## Defect formation energy, outward shift of the neighbours and maximum shift of a host atom for a set of point defects in crystals that contain iron

For each of 10 point defects in crystals that contain iron, the table lists the defect formation energy, outward shift of the neighbours and maximum shift of a host atom. These are computed values, obtained with SevenNet-l3i5 as implemented in SevenNet.

```
crystal    crystal structure                                                                                       defect  defect formation energy (eV)  mean outward shift of neighbours (Å)  max. shift of a host atom (Å)
SrFe2As2              I4/mmm                                                                 As vacancy, cell of 24 atoms                         2.810                                 −0.23                          0.234
Fe2PdPt               I4/mmm                                                                 Pt vacancy, cell of 31 atoms                         2.466                                 −0.07                          0.214
FeCo               CsCl type                                                          Co-on-Fe antisite, cell of 32 atoms                         0.212                                 −0.05                          0.054
Fe                    I4/mmm                          Fe vacancy, −1% biaxial strain in the (001) plane, cell of 31 atoms                         1.277                                 −0.04                          0.052
FeNi                  P4/mmm                                                                 Fe vacancy, cell of 31 atoms                         1.370                                 −0.02                          0.044
Fe7Co                  Im-3m                                         Fe vacancy (next to 2 Co and 6 Fe), cell of 31 atoms                         1.494                                 −0.02                          0.047
FePd3             Cu3Au type                                                          Fe-on-Pd antisite, cell of 32 atoms                         0.423                                 −0.01                          0.066
ThFe2Si2              I4/mmm                                                          Fe-on-Th antisite, cell of 25 atoms                         4.067                                 −0.01                          0.060
Fe2Ni3Pt3              P-4m2  Fe vacancy (next to 8 Ni and 4 Pt), −2% biaxial strain in the (001) plane, cell of 31 atoms                         1.352                                  0.00                          0.202
TaFeSb          half-Heusler                                                          Sb-on-Fe antisite, cell of 24 atoms                         4.244                                  0.24                          0.297
```

In this table, the defect formation energy and the outward shift of the neighbours show no clear relation. No crystal in the table exceeds the outward shift of the neighbours of the Sb-on-Fe antisite in TaFeSb, which is 0.24 Å, and none falls below that of the As vacancy in SrFe2As2, which is −0.23 Å. Defect energies are given for neutral defects, where atoms are taken from or given to the pure elements.